The table covers 8 point defects in crystals that contain silicon. Its columns give the maximum shift of a host atom and outward shift of the neighbours, as calculated with MEAM in LAMMPS.

```json
[
  {"crystal": "SiC", "crystal structure": "P6_3mc", "defect": "Si-on-C antisite (site 2 of 2), cell of 32 atoms", "max. shift of a host atom (Å)": 0.841, "mean outward shift of neighbours (Å)": 0.3},
  {"crystal": "Si5C3", "crystal structure": "P-43m", "defect": "C vacancy, cell of 31 atoms", "max. shift of a host atom (Å)": 0.493, "mean outward shift of neighbours (Å)": 0.0},
  {"crystal": "Si4C", "crystal structure": "R3m", "defect": "Si vacancy (site 8 of 8), cell of 29 atoms", "max. shift of a host atom (Å)": 0.442, "mean outward shift of neighbours (Å)": -0.2},
  {"crystal": "Si3C", "crystal structure": "P3m1", "defect": "Si vacancy (next to 1 C), cell of 35 atoms", "max. shift of a host atom (Å)": 0.432, "mean outward shift of neighbours (Å)": -0.2},
  {"crystal": "Si7C", "crystal structure": "P-4m2", "defect": "Si-on-C antisite, cell of 32 atoms", "max. shift of a host atom (Å)": 0.223, "mean outward shift of neighbours (Å)": 0.2},
  {"crystal": "Si5C", "crystal structure": "C2/m", "defect": "Si vacancy (site 3 of 5), cell of 23 atoms", "max. shift of a host atom (Å)": 0.218, "mean outward shift of neighbours (Å)": 0.2},
  {"crystal": "Si2C3", "crystal structure": "I-4m2", "defect": "C vacancy (site 4 of 4), cell of 49 atoms", "max. shift of a host atom (Å)": 0.168, "mean outward shift of neighbours (Å)": -0.2},
  {"crystal": "Si13C3", "crystal structure": "Pm", "defect": "Si vacancy (site 4 of 13), cell of 31 atoms", "max. shift of a host atom (Å)": 0.086, "mean outward shift of neighbours (Å)": 0.0}
]
```

No clear link between the outward shift of the neighbours and the maximum shift of a host atom appears in these data.